## Substitution energy and distance to the site's neighbours in aluminium-doped crystals

The table below lists 8 aluminium-doped crystals. For each crystal it gives the substitution energy and distance to the site's neighbours. All values were calculated with r2SCAN in the unnamed plane-wave code.

```
crystal     crystal structure                      defect  substitution energy (eV)  mean distance to neighbours (Å)
HfCoNiSi2                C2/m  Al-doped, cell of 30 atoms                       1.0                            2.302
WMoSi4C6                 P3m1  Al-doped, cell of 48 atoms                       0.3                            1.998
SiGe3                     R3m  Al-doped, cell of 64 atoms                       0.3                            2.443
TiSiGe                   F222  Al-doped, cell of 36 atoms                       0.1                            2.749
MoSiGe                   I4mm  Al-doped, cell of 27 atoms                      -0.1                            2.688
GaIn2Sb2As                 Cm  Al-doped, cell of 36 atoms                      -0.2                            2.623
CoSn2                  I4/mcm  Al-doped, cell of 24 atoms                      -0.4                            3.087
Nb3In                   Pm-3n  Al-doped, cell of 32 atoms                      -0.7                            2.885
```

The distance to the site's neighbours and the substitution energy tend to move in opposite directions. Where the distance to the site's neighbours is larger, the substitution energy is usually lower. A few crystals may not follow this. Be careful with this trend. For Al-doped TiSiGe, the distance to the site's neighbours is 2.749 Å and the substitution energy is 0.1 eV. For Al-doped GaIn2Sb2As, the distance to the site's neighbours is 2.623 Å and the substitution energy is -0.2 eV. Here the larger distance to the site's neighbours comes with a substitution energy that is higher. The defects are neutral. Their energies refer to exchanging atoms with the pure elements.